**Worked example with crystals of space group P3m1: net spin moment per atom, formation energy and mean nearest-neighbour distance**

The table below lists the net spin moment per atom, formation energy and mean nearest-neighbour distance of 12 crystals of space group P3m1, all calculated with PBEsol in VASP.

\begin{tabular}{lrrr}
\hline
crystal & net moment per atom (μB) & formation energy (eV/atom) & mean nearest-neighbour distance (Å) \\
\hline
CoCuRu & 0.0 & 0.22 & 2.49 \\
BeCu3O4 & 0.0 & -0.99 & 1.80 \\
TiCo8W3 & 0.0 & -0.11 & 2.42 \\
CoIrMo2 & 0.2 & 0.09 & 2.59 \\
Al2CoCu & 0.3 & -0.04 & 2.48 \\
Co3Ag5PdSn3 & 0.3 & 0.09 & 2.65 \\
MnFePd9Pt & 0.8 & -0.10 & 2.69 \\
MnFe2PtGe2 & 1.1 & -0.13 & 2.41 \\
LaGd2YO6 & 1.4 & -3.56 & 2.32 \\
EuSiCO & 1.5 & -0.35 & 1.99 \\
EuSnN2 & 1.7 & -0.47 & 2.15 \\
Mn3HgTe3S & 1.8 & -0.02 & 2.59 \\
\hline
\end{tabular}

As a general pattern, the formation energy tends to be higher where the mean nearest-neighbour distance is larger. Some crystals may not follow it. Looking closely, MnFePd9Pt and CoCuRu do not fit the pattern. The mean nearest-neighbour distance is 2.69 Å for MnFePd9Pt and 2.49 Å for CoCuRu, while the formation energy is -0.10 eV/atom for MnFePd9Pt and 0.22 eV/atom for CoCuRu, so the formation energy of MnFePd9Pt is lower.

Of the crystals listed, 3 contain oxygen. Their mean formation energy is -1.63 eV/atom, while the others have a mean of -0.05 eV/atom. Among these crystals, CoCuRu has the highest formation energy (0.22 eV/atom). The lowest value, -3.56 eV/atom, is found for LaGd2YO6.